Calculations with PBEsol, carried out in Quantum ESPRESSO, provide the band gaps of the 11 crystals that contain oxygen listed in the table below. Unlike the other columns, the mean atomic mass is not calculated but is determined by the formula alone.

| crystal | band gap (eV) | mean atomic mass (u) |
|---|---|---|
| AlGa3Pb2O8 (P1) | 3.554 | 55.6 |
| GeO2 (P6_422) | 3.207 | 34.9 |
| LaZnSbO (P4/nmm) | 0.000 | 85.5 |
| LiLaRu2O6 (Imm2) | 0.000 | 44.4 |
| LiMnSnO4 (Pmc2_1) | 0.267 | 34.9 |
| SrCoO3 (cubic perovskite) | 0.000 | 38.9 |
| TaInO4 (Cmcm) | 3.017 | 60.0 |
| Ca2ZrTaO6 (P4/mmm) | 0.000 | 44.8 |
| Ba2Cu3AgO4 (C2/m) | 1.482 | 63.7 |
| Li4ZrO4 (Cmcm) | 4.397 | 20.3 |
| SrYTiB2O7 (R3) | 0.000 | 29.8 |

Within this table, the mean atomic mass and the band gap show no clear relation to each other.